Below you find the lattice parameter a, Debye temperature and shear modulus for 14 crystals of space group I-42m that contain sulfur. The numbers are calculated values. We used PBEsol in the unnamed code.

| crystal | a (Å) | elastic Debye temperature (K) | shear modulus (GPa) |
|---|---|---|---|
| Ca2AlAgS4 | 5.9154 | 153.2 | 4.95 |
| Sc2CuAgS4 | 5.7113 | 199.1 | 10.04 |
| BaNa2SiS4 | 7.0435 | 215.5 | 10.07 |
| MgCd2HgS4 | 5.7796 | 216.1 | 17.17 |
| ZnAg2SnS4 | 5.4737 | 233.7 | 18.90 |
| TaCu3S4 | 5.2707 | 237.1 | 19.52 |
| GaCd2AgS4 | 5.7426 | 238.2 | 19.59 |
| LiMg2InS4 | 5.6712 | 294.3 | 17.02 |
| KMg2GaS4 | 6.4811 | 296.8 | 16.58 |
| Mg2InCuS4 | 5.5796 | 300.1 | 21.24 |
| Zn2GaAgS4 | 5.4944 | 308.2 | 28.40 |
| LiMg2GaS4 | 5.6307 | 335.8 | 19.20 |
| ZnCu2GeS4 | 5.2559 | 359.3 | 36.10 |
| Cu3PS4 | 5.1425 | 383.1 | 37.40 |

Compare the lattice parameter a with the shear modulus. On the whole, a larger lattice parameter a comes with a lower shear modulus. The tendency does not always hold. For GaCd2AgS4 the lattice parameter a is 5.7426 Å, for ZnAg2SnS4 it is 5.4737 Å. The shear modulus of GaCd2AgS4 is 19.59 GPa, which is higher than the 18.90 GPa of ZnAg2SnS4. The mean lattice parameter a is 5.3920 Å for the 5 crystals that contain copper. It is 5.9147 Å for all the others.